### Table of band gap and formation energy, crystals that contain oxygen

The table lists band gap and formation energy for 11 crystals that contain oxygen. All values were calculated with PBE in SIESTA.

```
crystal,structure,band gap (eV),formation energy (eV/atom)
Zn2SnO3,P3m1,0.0,-1.33
Ba2CuO3,Immm,0.0,-2.07
MgCdSn4O6,P3m1,0.0,-1.12
Ba2SrNb3O9,P4/mmm,0.0,-2.98
VCdSO2,P4/mmm,0.0,-1.47
NaSbO3,Pnma,1.1,-1.36
Sr2IrO4,I4/mmm,0.0,-2.14
VCrO4,I4_1md,0.0,-2.21
GaIn3O6,Cm,0.9,-1.57
ZrSO5,Pnma,3.6,-2.13
AlPO4,P3_221,5.5,-2.46
```

Sorting by band gap gives no clear order in the formation energy. The formation energy is highest for MgCdSn4O6 (−1.12 eV/atom) and lowest for Ba2SrNb3O9 (−2.98 eV/atom).

With PBE, calculated band gaps are usually too small compared with measurement.